**Crystals of space group P6_3/m: net spin moment per atom and volume per atom**

We collect here the net spin moment per atom and volume per atom of 10 crystals of space group P6_3/m. PBE calculations in VASP provide every value.

| crystal | net moment per atom (μB) | volume per atom (Å³) |
|---|---|---|
| Mg3Mn6Ge5 | 1.293 | 16.16 |
| VPt3Si3B | 0.176 | 14.07 |
| Mn3Cu7Sb3 | 0.000 | 15.08 |
| VRu3B4 | 0.000 | 10.04 |
| GdCl3 | 1.750 | 25.11 |
| CrIr3B4 | 0.386 | 10.48 |
| HfCo3C4 | 0.000 | 9.82 |
| VIr3B4 | 0.215 | 10.50 |
| ZrCo3B4 | 0.000 | 9.22 |
| ZrCo3B3C | 0.000 | 9.04 |

The net spin moment per atom and the volume per atom mostly rise together in this table. One exception involves CrIr3B4 and Mn3Cu7Sb3. Although CrIr3B4 has the larger net spin moment per atom, with 0.386 μB against 0.000 μB, its volume per atom of 10.48 Å³ is smaller than that of Mn3Cu7Sb3, 15.08 Å³. The 6 crystals that contain boron have a mean net spin moment per atom of 0.130 μB, the others one of 0.761 μB.